The 9 crystals of space group I4mm in the table were treated with PBEsol in the unnamed plane-wave code, and their mean nearest-neighbour distance, elastic constant C33 and Poisson's ratio are given as calculated.

| crystal | mean nearest-neighbour distance (Å) | C33 (GPa) | Poisson's ratio |
|---|---|---|---|
| ZrTaCu | 2.7664 | 234.52 | 0.395 |
| TiTaWC3 | 2.1260 | 704.52 | 0.230 |
| AlCoCu | 2.4291 | 207.93 | 0.300 |
| BaGa3Cu | 2.6833 | 89.99 | 0.266 |
| ZrHfCu | 2.7987 | 166.25 | 0.307 |
| TiAlIr | 2.6149 | 185.86 | 0.303 |
| TiTaNbC3 | 2.1611 | 683.66 | 0.210 |
| YScInN3 | 2.2525 | 271.01 | 0.245 |
| Al4Bi3Sb | 2.8067 | 22.52 | 0.259 |

Ordered by mean nearest-neighbour distance, the crystals fall roughly into the reverse order of elastic constant C33. ZrTaCu is an exception: its mean nearest-neighbour distance is larger than that of TiAlIr (2.7664 Å against 2.6149 Å), yet its elastic constant C33 is higher (234.52 GPa against 185.86 GPa). Crystals that contain tantalum, 3 in number, average 540.90 GPa in elastic constant C33, while the remainder average 157.26 GPa. At the top of the elastic constant C33 scale stands TiTaWC3 with 704.52 GPa, at the bottom Al4Bi3Sb with 22.52 GPa.